### Comparison of crystals that contain selenium by mean nearest-neighbour distance and minimum direct gap

We calculate mean nearest-neighbour distance and minimum direct gap for 12 crystals that contain selenium with PBE0, using VASP 6.6.1, and list them below. Unlike the other values, the mean atomic mass follows directly from the formula.

| crystal | structure | mean atomic mass (u) | mean nearest-neighbour distance (Å) | minimum direct gap (eV) |
|---|---|---|---|---|
| LiMg2AlSe4 | I-42m | 50 | 2.46 | 4.5 |
| NaMg2AlSe4 | I-42m | 52 | 2.49 | 4.2 |
| Mg2AlAgSe4 | I-42m | 62 | 2.47 | 3.6 |
| AlAg2BSe4 | I-4 | 71 | 2.26 | 3.1 |
| LiCdAgSiSe4 | I-4 | 71 | 2.41 | 2.9 |
| Bi2SeO2 | I4/mmm | 106 | 2.50 | 2.9 |
| Sb2SeO2 | I4/mmm | 71 | 2.42 | 2.2 |
| CdCuAgSiSe4 | I-4 | 78 | 2.40 | 2.1 |
| AlAu2BSe4 | I-4 | 93 | 2.25 | 2.0 |
| CdAgAuSiSe4 | I-4 | 95 | 2.42 | 1.6 |
| Pb4TeSe3 | Cmmm | 149 | 3.09 | 1.2 |
| In4GeSb2Se | I-42m | 107 | 2.69 | 0.8 |

A larger minimum direct gap mostly comes with a lower mean atomic mass. Not every pair follows the rule. The minimum direct gap of Bi2SeO2 is larger than that of CdCuAgSiSe4, 2.9 eV against 2.1 eV, yet its mean atomic mass, 106 u, is higher than that of CdCuAgSiSe4, 78 u.